# Calculated estimated Vickers hardness, density and minimum direct gap of crystals of two elements

The table collects LAK results from VASP 6.6.1 for the estimated Vickers hardness, density and minimum direct gap of 15 crystals of two elements.

| crystal | estimated Vickers hardness (GPa) | density (g/cm³) | minimum direct gap (eV) |
|---|---|---|---|
| BN (zinc blende) | 62.03 | 3.5 | 9.71 |
| SiC (zinc blende) | 31.82 | 3.2 | 5.53 |
| AlP (zinc blende) | 8.55 | 2.3 | 4.40 |
| BP (zinc blende) | 27.46 | 2.9 | 3.76 |
| BAs (zinc blende) | 21.05 | 5.1 | 3.61 |
| GaP (zinc blende) | 8.45 | 4.0 | 2.59 |
| GaN (zinc blende) | 13.42 | 5.9 | 2.33 |
| GaP (wurtzite) | 10.35 | 4.0 | 2.11 |
| AlSb (zinc blende) | 5.11 | 4.0 | 1.91 |
| SnC7 (P-43m) | 29.91 | 5.1 | 1.83 |
| InP (wurtzite) | 4.37 | 4.5 | 1.38 |
| InP (zinc blende) | 5.49 | 4.5 | 1.35 |
| SiSn (zinc blende) | 6.54 | 4.3 | 1.13 |
| GaAs (zinc blende) | 7.11 | 5.0 | 1.02 |
| InAs (zinc blende) | 4.00 | 5.3 | 0.24 |

Crystals with a higher estimated Vickers hardness tend to have a larger minimum direct gap as well, although the trend is not strict. The tendency does not hold for SnC7 and AlP. With an estimated Vickers hardness of 29.91 GPa, SnC7 exceeds AlP (8.55 GPa) in this respect, but its minimum direct gap of 1.83 eV is smaller than that of AlP, which is 4.40 eV. Along GaN 13.42 GPa, GaP (zinc blende) 8.45 GPa, GaAs 7.11 GPa, one element descends its group and the estimated Vickers hardness falls with each step.